We calculated elastic constant C11, elastic constant C12 and minimum optical phonon frequency for 10 crystals that contain silver with PET-OMat-S, using UPET. The table gives the results.

\begin{tabular}{lrrr}
\hline
crystal & C11 (GPa) & C12 (GPa) & min. optical phonon at Γ (cm⁻¹) \\
\hline
Co2AgIr (P3m1) & 328 & 144 & 54.20 \\
Ag3Rh (P-6m2) & 190 & 103 & 46.44 \\
MgAgN (half-Heusler) & 172 & 62 & 125.82 \\
NiCu4Ag2 (I4mm) & 153 & 102 & 71.02 \\
TiCuAgW (P4mm) & 143 & 179 & 110.31 \\
NiAg2Ru (Heusler) & 122 & 144 & 109.57 \\
TiGa2Ag (Heusler) & 104 & 79 & 124.97 \\
LaNiAg (P-62m) & 92 & 50 & 72.02 \\
GdAgHgPt (F-43m) & 83 & 80 & 50.37 \\
SrAl2Ag (P4/mmm) & 54 & 36 & 82.27 \\
\hline
\end{tabular}

The highest minimum optical phonon frequency is found for MgAgN and the lowest minimum optical phonon frequency for Ag3Rh, at 125.82 cm⁻¹ and 46.44 cm⁻¹. Across these crystals, the minimum optical phonon frequency gives no clear indication of the elastic constant C12.